**Sheets that contain indium, calculated layer spacing and effective electron mass**

This page collects calculated layer spacing and effective electron mass for 14 sheets that contain indium. The calculations used PBE+D3(BJ) in VASP 6.6.1.

| crystal | form | layer spacing (Å) | electron mass (mₑ) |
|---|---|---|---|
| InBr3 | 2 layers | 6.379 | 0.48 |
| GaInS2 | 3 layers | 7.892 | 0.21 |
| GaInSeS | 2 layers | 8.005 | 0.18 |
| Ga3InSe4 | 2 layers | 8.074 | 0.14 |
| InS | 3 layers | 8.084 | 0.21 |
| GaInSe2 | 2 layers | 8.169 | 0.14 |
| In2SeS | 4 layers | 8.182 | 0.17 |
| GaIn3Se3S | 2 layers | 8.198 | 0.17 |
| GaIn2Se3 | 2 layers | 8.230 | 0.15 |
| GaIn3Se4 | 2 layers | 8.238 | 0.15 |
| In6Se5S | 2 layers | 8.296 | 0.16 |
| In2TeSe | 3 layers | 8.476 | 0.13 |
| In4TeSe2S | 2 layers | 8.476 | 0.17 |
| MgIn2Se4 | 2 layers | 13.198 | 0.12 |

The layer spacing ranges from 6.379 Å for InBr3 to 13.198 Å for MgIn2Se4. A larger layer spacing mostly goes with a smaller effective electron mass here. The tendency does not hold for In4TeSe2S compared with Ga3InSe4. In4TeSe2S has the larger layer spacing, 8.476 Å against 8.074 Å. Its effective electron mass of 0.17 mₑ is still larger than the 0.14 mₑ of Ga3InSe4.